## Calculated density of states near the Fermi level and Fermi velocity of crystals of the NiAs type

This table contains calculated density of states near the Fermi level and Fermi velocity for 17 crystals of the NiAs type. Method: PBEsol. Program: FLEUR MaX-R8.1. The crystal structures were relaxed beforehand with r2SCAN. The mean atomic mass follows directly from the formula of each crystal and is not a result of the calculations.

```
crystal,DOS within 0.2 eV of the Fermi level (states/eV per atom),mean atomic mass (u),mean Fermi velocity (×10⁵ m/s)
YSb,0.197,105.3,4.99
SiGe,0.367,50.4,11.08
TiTe,0.793,87.7,2.05
LaI,0.595,132.9,3.48
PdSe,0.470,92.7,4.46
CuPt,1.272,129.3,2.63
NiSe,0.632,68.8,4.37
InBi,0.577,161.9,8.06
SiSn,0.511,73.4,10.51
MnBi,0.547,132.0,5.00
PtSb,0.462,158.4,7.90
TiSi,0.597,38.0,4.82
NbTe,0.769,110.3,4.32
NiS,0.651,45.4,3.55
TiSn,0.644,83.3,2.90
NiTe,0.614,93.1,4.94
TiAs,0.803,61.4,2.96
```

A higher density of states near the Fermi level mostly goes with a lower Fermi velocity in this set. An exception is SiSn: its density of states near the Fermi level is higher than that of YSb (0.511 states/eV per atom against 0.197 states/eV per atom), but its Fermi velocity is higher (10.51 ×10⁵ m/s against 4.99 ×10⁵ m/s). The series NiS 0.651 states/eV per atom, NiSe 0.632 states/eV per atom, NiTe 0.614 states/eV per atom shows the density of states near the Fermi level falling at each step as the varied element moves down its group. The highest density of states near the Fermi level in the table belongs to CuPt (1.272 states/eV per atom), the lowest density of states near the Fermi level to YSb (0.197 states/eV per atom).